**Table of volume per atom and band gap for crystals of space group P4/nmm**

Calculations with PW91, performed in SIESTA 5.4.2, yield the volume per atom and band gap of the 6 crystals of space group P4/nmm listed below. Mean atomic masses are included for reference. They are fixed by the formula and are not calculated quantities.

```
crystal  mean atomic mass (u)  volume per atom (Å³)  band gap (eV)
LaOF                    57.97                  16.2            4.3
LaZnPO                  62.82                  18.4            0.7
WO3                     57.96                  14.3            0.4
PtRh                   149.00                  14.9            0.0
TiAg                    77.87                  17.4            0.0
PdMoGe                  91.67                  16.3            0.0
```

A similar mean atomic mass does not imply a similar band gap. For LaOF and WO3 the mean atomic mass is 57.97 u and 57.96 u, while the band gap is 4.3 eV and 0.4 eV. The mean atomic mass and the band gap tend to move in opposite directions across the table. Of LaOF and WO3, it is LaOF that has the higher mean atomic mass (57.97 u, against 57.96 u for WO3). Its band gap, however, is larger: 4.3 eV against 0.4 eV.